For 11 crystals that contain tantalum, the table gives volume per atom and density of states near the Fermi level as calculated with AM05 in VASP.

| crystal | structure | volume per atom (Å³) | DOS within 0.2 eV of the Fermi level (states/eV per atom) |
|---|---|---|---|
| TaNbS8 | P422 | 18.29 | 0.22 |
| Ta6RhIr | Pm-3 | 16.63 | 0.46 |
| TaAl2 | P6_222 | 16.43 | 0.68 |
| TaMo3 | Pm-3n | 16.08 | 0.76 |
| TaNiSi | half-Heusler | 14.65 | 0.71 |
| TaSi2 | Fddd | 14.26 | 0.31 |
| TiTaGe2O6 | Fm-3m | 12.03 | 0.43 |
| TaCo3 | Cu3Au type | 11.49 | 1.01 |
| Ta2NbCN2 | Amm2 | 11.46 | 0.24 |
| TaNbC2 | R-3m | 11.02 | 0.33 |
| TaN | NiAs type | 10.57 | 0.25 |

Here the density of states near the Fermi level says little about the volume per atom. TaNbS8 has the largest volume per atom, 18.29 Å³, and TaN the smallest, 10.57 Å³.